Here you find calculated outward shift of the neighbours, defect formation energy and gap between filled and empty levels for 12 point defects in crystals that contain oxygen. The method is PBE, and the program is VASP.

| crystal | crystal structure | defect | mean outward shift of neighbours (Å) | defect formation energy (eV) | gap between filled and empty levels (eV) |
|---|---|---|---|---|---|
| ZnGaTlO4 | R3m | Tl-on-Ga antisite, cell of 28 atoms | 0.2 | 3.6 | 0.131 |
| SiGe2SnO8 | Pmmm | O vacancy (next to 1 Si), cell of 35 atoms | 0.2 | 3.3 | 1.475 |
| BaLaGaO4 | I4mm | Ga vacancy, cell of 34 atoms | 0.2 | 7.2 | 0.000 |
| MgGaInO4 | R3m | Mg vacancy, cell of 27 atoms | 0.2 | 8.8 | 0.000 |
| AlGa2InO6 | Cm | In-on-Ga antisite (6-fold site), cell of 30 atoms | 0.1 | 0.5 | 2.192 |
| Li2TaNbO6 | R3 | Li vacancy (site 2 of 2), cell of 39 atoms | 0.1 | 5.0 | 0.000 |
| Al3GaO6 | R3 | Ga-on-Al antisite (site 2 of 3), cell of 40 atoms | 0.1 | 3.1 | 4.355 |
| ScZnInO4 | Imma | Zn-on-Sc antisite, cell of 28 atoms | 0.0 | 6.9 | 0.000 |
| TaNbB2O8 | I-4m2 | Nb-on-Ta antisite, cell of 48 atoms | 0.0 | 0.6 | 2.790 |
| MgZn5O6 | P31m | Mg-on-Zn antisite (site 2 of 2), cell of 36 atoms | 0.0 | -2.5 | 1.223 |
| MgZn4O5 | Cm | Mg-on-Zn antisite (site 1 of 4), cell of 30 atoms | 0.0 | -2.5 | 1.223 |
| LaCr2BO6 | R32 | La vacancy, cell of 39 atoms | -0.4 | 5.4 | 0.251 |

Compare the defect formation energy and gap between filled and empty levels columns. Mostly, where the defect formation energy is higher, the gap between filled and empty levels is smaller. Not all crystals follow it. The Ga-on-Al antisite in Al3GaO6 has a higher defect formation energy than the Mg-on-Zn antisite in MgZn5O6, 3.1 eV versus -2.5 eV. Its gap between filled and empty levels, however, is larger: 4.355 eV versus 1.223 eV. Likewise, the Nb-on-Ta antisite in TaNbB2O8 does not follow the trend when set against the Mg-on-Zn antisite in MgZn4O5. Its defect formation energy is higher (0.6 eV versus -2.5 eV). But its gap between filled and empty levels is larger (2.790 eV versus 1.223 eV). The defects are neutral. Their energies are for atoms exchanged with the pure elements.